## Net spin moments per atom of crystals that contain europium

Below you find the net spin moments per atom of 9 crystals that contain europium. None of these values were measured. They were calculated with PBEsol in PySCF 2.15.1. The column with the mean atomic mass needs no calculation. You can get it from the formula alone.

| crystal | structure | net moment per atom (μB) | mean atomic mass (u) |
|---|---|---|---|
| EuAl2 | cubic Laves | 2.394 | 68.64 |
| EuPd2 | cubic Laves | 2.368 | 121.60 |
| EuF2 | fluorite | 2.333 | 63.32 |
| EuSnSb2 | P3m1 | 1.749 | 128.55 |
| EuSiN2 | P3m1 | 1.748 | 52.01 |
| EuPd2Si2 | I4/mmm | 1.415 | 84.19 |
| EuRh2Si2 | I4/mmm | 1.405 | 82.79 |
| EuIn2Si2 | P4mm | 1.397 | 87.55 |
| Eu2TiSnO6 | P4/mmm | 1.393 | 56.65 |

The mean atomic mass does not rise or fall in any clear way with the net spin moment per atom. For these crystals, the two seem unrelated. Let us compare averages. The 4 crystals that contain silicon have a mean net spin moment per atom of 1.491 μB. The rest have a mean net spin moment per atom of 2.047 μB.